**Mean nearest-neighbour distance and band gap of sheets that contain arsenic**

Each row of the table is one of 17 sheets that contain arsenic, and the columns give the mean nearest-neighbour distance and band gap. These values were obtained by calculation with PBEsol in GPAW.

```
crystal       mean nearest-neighbour distance (Å)  band gap (eV)
InAsTe2S                                     2.74          0.000
IrAsI                                        2.55          0.000
RhIrAs2I2                                    2.54          0.000
Rh3IrAs4I4                                   2.54          0.000
TaAsSe4                                      2.53          0.000
TaVAs2Br2                                    2.53          0.000
TaNbV2As4Br4                                 2.52          0.000
NbVAs2Br2                                    2.52          0.000
VAsBr                                        2.50          0.000
SiPbAs2                                      2.45          0.207
Ni2AsI                                       2.41          0.000
NbAsS4                                       2.39          0.000
Sb2AsPSe8                                    2.33          0.279
CdSnAs2S6                                    2.30          1.046
AsP                                          2.30          0.538
Sb2AsPS8                                     2.17          0.743
Sb2AsPO8                                     1.69          3.427
```

Of all the crystals listed, InAsTe2S has the largest mean nearest-neighbour distance and Sb2AsPO8 the smallest mean nearest-neighbour distance, with 2.74 Å and 1.69 Å. A crystal with a larger mean nearest-neighbour distance will, more often than not, have a smaller band gap. The trend breaks for SiPbAs2 and NbAsS4: SiPbAs2 has a larger mean nearest-neighbour distance (2.45 Å, against 2.39 Å for NbAsS4), but the band gap of SiPbAs2 is larger, at 0.207 eV against 0.000 eV.